### Crystals that contain gallium: band gaps

The table lists the band gaps of 11 crystals that contain gallium, calculated with HSE06 in the unnamed code. The crystal structures had been relaxed beforehand with a different method, PBEsol. The calculations do not provide the mean atomic mass. It is obtained from the formula of each crystal.

```
crystal               mean atomic mass (u)  band gap (eV)
MnGaNiRh (Pmmm)                         72            0.0
Y3Sc4GaN8 (Pmmm)                        39            1.1
AgGaS2 (Amm2)                           60            0.0
GaInO3 (Pnma)                           47            3.4
Al3Ga2In4Sb3As6 (Cm)                    83            0.4
GaCuTe2 (I4_1/amd)                      97            0.0
Al2Ga4As5P (C222)                       62            2.0
GaInSbN (R3m)                           80            0.0
GaP (R-3m)                              50            1.5
AlGa2InAsP3 (Cm)                        56            2.0
AlGa2P3 (I-4m2)                         43            2.3
```

The mean band gap is 1.9 eV among the 4 crystals that contain phosphorus and 0.7 eV among the others. The band gap mostly decreases as the mean atomic mass increases, so a higher mean atomic mass usually means a smaller band gap.

Al3Ga2In4Sb3As6 and AgGaS2 run against this tendency. Al3Ga2In4Sb3As6 has the higher mean atomic mass of the two (83 u against 60 u), yet its band gap is larger (0.4 eV against 0.0 eV). A further exception is found for Al2Ga4As5P relative to Y3Sc4GaN8. Its mean atomic mass of 62 u is higher than the value of 39 u for Y3Sc4GaN8. Its band gap, however, is larger, at 2.0 eV compared with 1.1 eV.